# Values of density and volume per atom in crystals of space group Pm-3m

The following table gives calculated density and volume per atom for 10 crystals of space group Pm-3m. The calculations used PBE as implemented in VASP.

| crystal | density (g/cm³) | volume per atom (Å³) |
|---|---|---|
| Ti3Ta5 | 10.986 | 19.8 |
| Bi2H3 | 8.799 | 15.9 |
| Ti4W | 6.875 | 18.1 |
| ScIn3Rh | 6.370 | 25.7 |
| Sn3C2 | 6.049 | 20.9 |
| Eu | 5.957 | 42.4 |
| SrRh6 | 5.931 | 28.2 |
| LiAg4 | 5.289 | 27.5 |
| Cd2Se3 | 5.257 | 29.2 |
| CsCu6 | 4.481 | 27.2 |

As the density increases, the volume per atom tends to decrease. Eu has a higher density than CsCu6 (5.957 g/cm³ against 4.481 g/cm³), yet its volume per atom is larger, at 42.4 Å³ against 27.2 Å³. Density is mean atomic mass divided by volume per atom, so the heavier atoms of Eu, at 152 u on average against 73 u for CsCu6, make it the denser of the two despite its larger volume per atom. Of all entries, the highest density belongs to Ti3Ta5 (10.986 g/cm³) and the lowest density to CsCu6 (4.481 g/cm³). The density hardly distinguishes Eu from SrRh6, at 5.957 g/cm³ and 5.931 g/cm³, whereas the volume per atom differs clearly: 42.4 Å³ against 28.2 Å³.